Maximum zone-centre phonon frequency without LO shift, Debye temperature, density and bulk modulus calculated for crystals that contain cobalt

The following table contains maximum zone-centre phonon frequency without LO shift, Debye temperature, density and bulk modulus for 16 crystals that contain cobalt. The values were calculated with SevenNet at the SevenNet-l3i5 level.

<table>
<tr><th>crystal</th><th>max. phonon at Γ, no LO shift (cm⁻¹)</th><th>elastic Debye temperature (K)</th><th>density (g/cm³)</th><th>bulk modulus (GPa)</th></tr>
<tr><td>VCo2PdSi2 (P2_1/m)</td><td>397.5</td><td>411</td><td>7.386</td><td>190</td></tr>
<tr><td>AlCoAgPt (P4mm)</td><td>318.1</td><td>255</td><td>11.336</td><td>197</td></tr>
<tr><td>MnCoNi6 (Pmm2)</td><td>302.4</td><td>445</td><td>8.831</td><td>181</td></tr>
<tr><td>CoNiIrSi6 (I4mm)</td><td>382.7</td><td>322</td><td>6.378</td><td>167</td></tr>
<tr><td>Co5Ir (C2/m)</td><td>305.6</td><td>417</td><td>11.612</td><td>217</td></tr>
<tr><td>NbMnGaCo (F-43m)</td><td>224.2</td><td>205</td><td>8.540</td><td>136</td></tr>
<tr><td>CoNi2Rh (C2/m)</td><td>328.0</td><td>464</td><td>9.947</td><td>253</td></tr>
<tr><td>Co2NiPd3Si3 (Pm)</td><td>424.1</td><td>357</td><td>8.317</td><td>181</td></tr>
<tr><td>Hf3Co2Ge3 (Cmcm)</td><td>280.5</td><td>261</td><td>11.144</td><td>158</td></tr>
<tr><td>Al2Co9Ge (P-3m1)</td><td>298.8</td><td>366</td><td>7.969</td><td>158</td></tr>
<tr><td>Co3Ni7PdPt (Pmmm)</td><td>301.0</td><td>417</td><td>10.459</td><td>215</td></tr>
<tr><td>Co4SiGe3 (R3)</td><td>365.6</td><td>379</td><td>8.278</td><td>165</td></tr>
<tr><td>Sc2CoGeN4 (P-6m2)</td><td>584.8</td><td>403</td><td>4.760</td><td>171</td></tr>
<tr><td>ScFeCo (Imma)</td><td>254.7</td><td>322</td><td>6.465</td><td>103</td></tr>
<tr><td>Al6CoNi3Ru2 (Cmmm)</td><td>349.9</td><td>422</td><td>6.602</td><td>193</td></tr>
<tr><td>TaCo4Mo (F-43m)</td><td>359.5</td><td>413</td><td>11.450</td><td>226</td></tr>
</table>

The bulk modulus is mostly higher where the Debye temperature is higher. This tendency is not followed by Co4SiGe3 and AlCoAgPt. Although Co4SiGe3 has the higher Debye temperature (379 K against 255 K), its bulk modulus is lower (165 GPa against 197 GPa).

Also inconsistent with the tendency are the values for MnCoNi6 and TaCo4Mo. The bulk modulus of MnCoNi6 is lower (181 GPa against 226 GPa), even though MnCoNi6 has the higher Debye temperature (445 K against 413 K). Among the crystals listed, CoNi2Rh has the highest bulk modulus, at 253 GPa, and ScFeCo the lowest, at 103 GPa.

Some of these crystals exist only on paper, and calculations of this kind do not show whether all of them can be made.